Calculated lattice parameter a and Drude plasma energy of crystals with the half-Heusler structure

Here are the lattice parameter a and Drude plasma energy I calculated for 8 crystals with the half-Heusler structure, using PBE as implemented in VASP.

\begin{tabular}{lrr}
\hline
crystal & a (Å) & Drude plasma energy (eV) \\
\hline
AlCoCu & 5.5370 & 4.02 \\
AlCuIr & 5.6995 & 4.55 \\
MnNiSb & 5.9090 & 5.02 \\
HfMoSi & 6.1537 & 2.69 \\
HfVSi & 6.1589 & 4.28 \\
MnPtSn & 6.2093 & 5.56 \\
MgCuSn & 6.2479 & 6.84 \\
MgPtSb & 6.3508 & 5.93 \\
\hline
\end{tabular}

The largest lattice parameter a belongs to MgPtSb and the smallest lattice parameter a belongs to AlCoCu, with values of 6.3508 Å and 5.5370 Å. The lattice parameter a and the Drude plasma energy broadly go together here, so that a larger lattice parameter a usually comes with a higher Drude plasma energy. An example that does not follow the pattern is HfMoSi, whose lattice parameter a of 6.1537 Å exceeds the 5.6995 Å of AlCuIr, while the Drude plasma energy of HfMoSi (2.69 eV) is lower than that of AlCuIr (4.55 eV). The mean lattice parameter a is 5.8281 Å for the 3 crystals that contain copper and 6.1563 Å for all the others.